# Maximum shift of a host atom, outward shift of the neighbours and defect formation energy for point defects in crystals that contain oxygen

Here we look at 6 point defects in crystals that contain oxygen. Their maximum shift of a host atom, outward shift of the neighbours and defect formation energy were calculated with vdW-DF-C09, using SIESTA, and are collected in the table.

<table>
<tr><th>crystal</th><th>crystal structure</th><th>defect</th><th>max. shift of a host atom (Å)</th><th>mean outward shift of neighbours (Å)</th><th>defect formation energy (eV)</th></tr>
<tr><td>Si3SnO8</td><td>Cmmm</td><td>O vacancy (next to 3 Si), cell of 23 atoms</td><td>0.117</td><td>-0.016</td><td>6.509</td></tr>
<tr><td>Ta2O5</td><td>Cmmm</td><td>O vacancy (site 3 of 3), cell of 27 atoms</td><td>0.224</td><td>-0.223</td><td>2.509</td></tr>
<tr><td>AlInO3</td><td>R32</td><td>Al-on-In antisite, cell of 40 atoms</td><td>0.240</td><td>-0.176</td><td>-3.470</td></tr>
<tr><td>TaNbO5</td><td>Pm</td><td>O vacancy (site 5 of 5), cell of 27 atoms</td><td>0.545</td><td>0.283</td><td>6.296</td></tr>
<tr><td>Sr2Pb2SO3</td><td>Fmm2</td><td>S vacancy, cell of 31 atoms</td><td>0.574</td><td>-0.185</td><td>3.315</td></tr>
<tr><td>GeSn3O8</td><td>Pmmm</td><td>O vacancy (site 1 of 4), cell of 23 atoms</td><td>0.740</td><td>-0.097</td><td>3.670</td></tr>
</table>

Of the crystals in the table, the O vacancy in Si3SnO8 has the highest defect formation energy, 6.509 eV, and the Al-on-In antisite in AlInO3 the lowest, -3.470 eV. Crystals with a higher defect formation energy mostly have a larger outward shift of the neighbours as well. Check the O vacancy in Si3SnO8 and the O vacancy in TaNbO5 for yourself. The O vacancy in Si3SnO8 has the higher defect formation energy (6.509 eV, against 6.296 eV for the O vacancy in TaNbO5), yet its outward shift of the neighbours (-0.016 Å) is smaller than that of the O vacancy in TaNbO5 (0.283 Å).

The defect energies assume that atoms are exchanged with the pure elements, and the defects carry no charge.